Mean nearest-neighbour distance and surface energy for films with (100) faces

Below are 13 films with (100) faces with their mean nearest-neighbour distance and surface energy. All values come from PET-MAD-S 1.6 calculations run in UPET.

\begin{tabular}{lrrrr}
\hline
crystal & crystal structure & film & mean nearest-neighbour distance (Å) & surface energy (J/m²) \\
\hline
LaSbTe(100) & P4/nmm & 10.9 Å & 3.151 & 0.86 \\
LaAl3Ag(100) & I4mm & 8.7 Å & 2.722 & 1.18 \\
LaCu2Sn2(100) & P4/nmm & 9.0 Å & 2.704 & 0.99 \\
Al4GaSb5(100) & Imm2 & 8.7 Å & 2.654 & 0.65 \\
SrSnP(100) & P4/nmm & 8.6 Å & 2.626 & 0.75 \\
NbMo2(100) & Fmmm & 7.9 Å & 2.590 & 3.12 \\
TaWSi4(100) & C2/m & 12.0 Å & 2.556 & 2.04 \\
ZnCu2(100) & C2/m & 15.7 Å & 2.512 & 1.62 \\
Ga2InAs3(100) & Imm2 & 10.2 Å & 2.474 & 0.61 \\
AlGa4P5(100) & I-4m2 & 3.9 Å & 2.290 & 0.73 \\
OsS2(100) & Pnnm & 4.5 Å & 2.227 & 2.16 \\
ScTaB2(100) & Pmn2\_1 & 9.4 Å & 2.076 & 2.95 \\
SiO2(100) & P4\_12\_12 & 5.0 Å & 1.621 & 0.80 \\
\hline
\end{tabular}

The highest surface energy in the table belongs to NbMo2(100) (3.12 J/m²), the lowest to Ga2InAs3(100) (0.61 J/m²). No clear trend connects the mean nearest-neighbour distance with the surface energy here.